### Table of elastic constant C13 and formation energy for crystals that contain nitrogen

Here we collect the elastic constant C13 and formation energy of 14 crystals that contain nitrogen. The values come from calculations with PET-OMat-S, run in UPET.

| crystal | structure | C13 (GPa) | formation energy (eV/atom) |
|---|---|---|---|
| Y2Sc3N5 | R-3m | 79.8 | -1.8479 |
| Zr2HfTiN4 | P4/mmm | 118.0 | -1.7706 |
| TiNb3C2N2 | P-6m2 | 156.0 | -0.9084 |
| Sc5Al2InN8 | I-4m2 | 120.2 | -1.3356 |
| Ga3P2N | P3m1 | 44.4 | -0.2423 |
| Hf2W3N5 | P-6m2 | 195.8 | -0.7340 |
| Sc4AlN5 | I4/m | 112.5 | -1.7548 |
| HfTiNbN3 | I4mm | 127.2 | -1.5186 |
| Hf3Nb2N5 | R-3m | 208.1 | -1.4631 |
| Zr2Nb3N5 | P-6m2 | 139.6 | -1.2566 |
| Ta3Cr3N4 | P4mm | 146.6 | -0.7468 |
| TiCrWN3 | P3m1 | 225.5 | -0.7135 |
| Y5Ga2N7 | R3m | 71.4 | -1.1168 |
| Hf4Cr2CN | P-3m1 | 98.5 | -0.4634 |

Ga3P2N has the highest formation energy in the table, -0.2423 eV/atom. Y2Sc3N5 has the lowest, -1.8479 eV/atom. In this set, the formation energy does not follow the elastic constant C13 in any clear way. We can split the table in two. The 3 crystals that contain scandium average -1.6461 eV/atom in formation energy. The others average -0.9940 eV/atom. The calculations say nothing about whether these crystals can be made. Some of them exist only on paper.